# Calculated minimum direct gap, volume per atom and c-axis phonon-limited electron mobility at 300 K for a set of crystals that contain oxygen

Calculations with r2SCAN in VASP 6.6.1 provided the minimum direct gap, volume per atom and c-axis phonon-limited electron mobility at 300 K of the 8 crystals that contain oxygen collected in the following table. For the mobility, the bands were fitted to HSE06 in VASP, and the electron–phonon couplings come from a GGA in Quantum ESPRESSO. Unlike the other quantities, the mean atomic mass is determined by the formula alone and was not calculated.

```
crystal  structure  mean atomic mass (u)  minimum direct gap (eV)  volume per atom (Å³)  c-axis phonon-limited electron mobility at 300 K (cm²/(V s))
InAsO3         R3m                 47.55                    3.851                  15.6                                                         58.09
AlAgO2    P6_3/mmc                 41.71                    3.017                  11.0                                                        179.36
Zr2N2O      I4/mmm                 45.29                    2.382                  17.8                                                          1.97
MgZn3O4       R-3m                 35.56                    2.275                   9.6                                                        298.32
HfTiN2O       I4mm                 54.07                    1.786                  15.7                                                          1.18
ZrTeO       P4/nmm                 78.27                    1.201                  20.7                                                         11.69
ZrSO        P4/nmm                 46.43                    1.189                  13.8                                                        153.40
Zn3CdO4       R-3m                 46.57                    0.889                  10.6                                                        437.43
```

The values of the c-axis phonon-limited electron mobility at 300 K span the interval between 1.18 cm²/(V s), found for HfTiN2O, and 437.43 cm²/(V s), found for Zn3CdO4. A higher c-axis phonon-limited electron mobility at 300 K is, for the most part, accompanied by a smaller volume per atom.

ZrTeO and HfTiN2O do not follow the tendency. The c-axis phonon-limited electron mobility at 300 K is 11.69 cm²/(V s) for ZrTeO and 1.18 cm²/(V s) for HfTiN2O, so higher for ZrTeO, while the volume per atom of ZrTeO (20.7 Å³) is larger than that of HfTiN2O (15.7 Å³). Among the crystals in the table, 3 contain zirconium. Their mean c-axis phonon-limited electron mobility at 300 K is 55.69 cm²/(V s), compared with 194.88 cm²/(V s) for the remainder.